## Calculated longitudinal speed of sound, Poisson's ratio and Young's modulus for crystals of space group P-43m

For 11 crystals of space group P-43m we calculated the longitudinal speed of sound, Poisson's ratio and Young's modulus with MACE-MPA-0 in MACE, and the table collects those values.

\begin{tabular}{lrrr}
\hline
crystal & longitudinal speed of sound (km/s) & Poisson's ratio & Young's modulus (GPa) \\
\hline
Na3LiCl4 & 3.92 & 0.40 & 11 \\
Cu3SbS4 & 4.39 & 0.37 & 50 \\
GaIn3P4 & 5.03 & 0.31 & 82 \\
B4AsP3 & 9.25 & 0.26 & 253 \\
In4AsP3 & 4.59 & 0.32 & 70 \\
Al4AsP3 & 7.52 & 0.30 & 112 \\
Ge5C3 & 6.74 & 0.35 & 162 \\
Ga4AsP3 & 5.62 & 0.27 & 108 \\
Ge5Sn3 & 3.87 & 0.32 & 57 \\
Cd4SeS3 & 3.74 & 0.37 & 38 \\
Ti3V5Cr16 & 6.48 & 0.34 & 180 \\
\hline
\end{tabular}

For Young's modulus, the two ends are B4AsP3 at 253 GPa and Na3LiCl4 at 11 GPa. If you sort by Young's modulus, you'll see that the longitudinal speed of sound mostly goes up along with it, so a higher Young's modulus tends to come with a higher longitudinal speed of sound. Not every crystal fits, though. Ti3V5Cr16 has a Young's modulus of 180 GPa against 112 GPa for Al4AsP3, but its longitudinal speed of sound, at 6.48 km/s, is lower than the 7.52 km/s of Al4AsP3.